Computed distance to the site's neighbours and change in volume per atom of selected mercury-doped crystals

Calculations with PBEsol in the unnamed code were carried out for 12 mercury-doped crystals, and the resulting distance to the site's neighbours and change in volume per atom are collected below.

```
crystal,crystal structure,defect,mean distance to neighbours (Å),change in volume (%)
In5As3N2,R3m,"Hg-doped, cell of 30 atoms",2.541,-0.004
InN,zinc blende,"Hg-doped, cell of 32 atoms",2.266,0.520
InAgSe2,P4/nmm,"Hg-doped, cell of 32 atoms",2.874,0.834
GaCdSbS,R3m,"Hg-doped, cell of 28 atoms",2.676,1.021
In2Si2O7,C2/m,"Hg-doped, cell of 33 atoms",2.309,1.101
InAgS2,Fdd2,"Hg-doped, −1% biaxial strain in the (110) plane, cell of 32 atoms",2.574,1.148
EuAl2GaAs,P3m1,"Hg-doped, cell of 30 atoms",2.907,1.292
MgCu2GeTe4,I-42m,"Hg-doped, cell of 40 atoms",2.805,2.255
Ga3InCu4O8,P2/m,"Hg-doped, cell of 32 atoms",2.100,2.511
In3CuAs2Te2,P-4m2,"Hg-doped, cell of 32 atoms",2.809,2.678
Cu2AgPS4,I-42m,"Hg-doped, cell of 32 atoms",2.541,3.675
GaCuS2,I-42d,"Hg-doped, cell of 32 atoms",2.539,3.770
```

Values of the change in volume per atom range from -0.004 % for Hg-doped In5As3N2 to 3.770 % for Hg-doped GaCuS2. Within this set, the change in volume per atom cannot be inferred from the distance to the site's neighbours, as no clear relation between them is seen.

A mean change in volume per atom of 2.978 % is obtained for the 5 crystals that contain copper, compared with 0.845 % for the rest. Hg-doped In5As3N2 and Hg-doped GaCuS2 have nearly the same distance to the site's neighbours (2.541 Å and 2.539 Å) but clearly different values of the change in volume per atom (-0.004 % and 3.770 %).